**Crystals of three elements: calculated Drude plasma energy, volume per atom and product of resistivity and mean free path**

Gathered in the table are 11 crystals of three elements, together with their Drude plasma energy, volume per atom and product of resistivity and mean free path as calculated with GPAW using PBEsol. The mean atomic mass given in the table is not a calculated result but follows directly from the chemical formula.

```
crystal     structure  mean atomic mass (u)  Drude plasma energy (eV)  volume per atom (Å³)  resistivity × mean free path (×10⁻¹⁶ Ω m²)
PtRhRu2          P4mm                125.03                       8.1                13.810                                        4.55
InAgAu   half-Heusler                139.89                       8.1                21.559                                        9.13
Li2GaAu         F-43m                 70.14                       7.7                14.703                                        8.94
GaInAs2          R-3m                 83.60                       7.5                20.596                                        8.42
MgCuSn   half-Heusler                 68.85                       7.0                19.408                                       10.69
AgRhRu2          P3m1                103.23                       6.7                14.207                                        5.89
Cu2AgRh          P3m1                 84.47                       6.3                13.464                                        8.13
ScRh3B          Pm-3m                 72.90                       3.8                13.586                                       11.86
NbVC            I-4m2                 51.95                       3.3                12.631                                       10.81
Ca2LiAl       Heusler                 28.52                       2.8                26.743                                       21.15
NbVC             P3m1                 51.95                       2.8                12.263                                       18.72
```

PtRhRu2 has the smallest product of resistivity and mean free path in the table, 4.55 ×10⁻¹⁶ Ω m², whereas that of Ca2LiAl, 21.15 ×10⁻¹⁶ Ω m², is the largest. The data suggest that the mean atomic mass is generally lower in crystals whose product of resistivity and mean free path is larger. A counterexample is provided by InAgAu, whose product of resistivity and mean free path is larger than that of Cu2AgRh (9.13 ×10⁻¹⁶ Ω m² against 8.13 ×10⁻¹⁶ Ω m²) while its mean atomic mass is higher (139.89 u against 84.47 u).